We start from a table of 10 crystals that contain germanium. The columns give the minimum direct gaps, which were obtained from PBEsol calculations run in CP2K. The atomic positions and cell shapes were taken from a relaxation with r2SCAN. The mean atomic mass listed here follows from the formula and does not depend on the calculations.

```
crystal      structure  minimum direct gap (eV)  mean atomic mass (u)
TiGeO4          P2_1/c                     1.39                    31
Ti2SiGeO8         Imm2                     1.39                    27
HfGe4SnO8         P2/m                     1.57                    51
ZrHf2Ge2O10        R3m                     2.00                    50
ZrHfGeO6          P3m1                     2.26                    49
Ba3HfGeO7         I4mm                     2.75                    65
HfGeO4            C2/m                     3.84                    53
SiGeO4            P321                     3.89                    27
GeTe2O6         P2_1/c                     3.94                    47
SiGeO4              P2                     4.39                    27
```

In this set of crystals, knowing the mean atomic mass tells us little about the minimum direct gap.